### Band gap, density and volume per atom for a set of crystals of space group Fm-3m

The following table summarises the band gap, density and volume per atom of 12 crystals of space group Fm-3m, each calculated with r2SCAN as implemented in VASP.

| crystal | band gap (eV) | density (g/cm³) | volume per atom (Å³) |
|---|---|---|---|
| Fe3Ni | 0.0 | 8.115 | 11.574 |
| Ba2TiMoO6 | 0.0 | 6.572 | 12.998 |
| Ba2ZnOsO6 | 0.0 | 7.812 | 13.313 |
| Ca3WO6 | 3.2 | 4.823 | 13.775 |
| Rb2NaAlF6 | 8.2 | 3.948 | 14.087 |
| LaTaPb2O6 | 2.1 | 8.611 | 16.010 |
| Li3Pb | 0.0 | 5.051 | 18.741 |
| In3W | 0.0 | 10.431 | 21.025 |
| Ca6BiSbN2 | 0.7 | 4.291 | 23.189 |
| Sr2FeWSe6 | 0.0 | 5.893 | 25.044 |
| Rb2SbCl6 | 0.0 | 3.178 | 29.346 |
| SrYPb6 | 0.0 | 9.851 | 29.914 |

The volume per atom ranges from 11.574 Å³ for Fe3Ni to 29.914 Å³ for SrYPb6. We find no clear connection between the volume per atom and the band gap for these crystals. For the 4 crystals that contain oxygen, the mean volume per atom comes to 14.024 Å³. The other crystals give a mean of 21.615 Å³. The calculations do not establish that every crystal listed can be made, and some of them exist only on paper.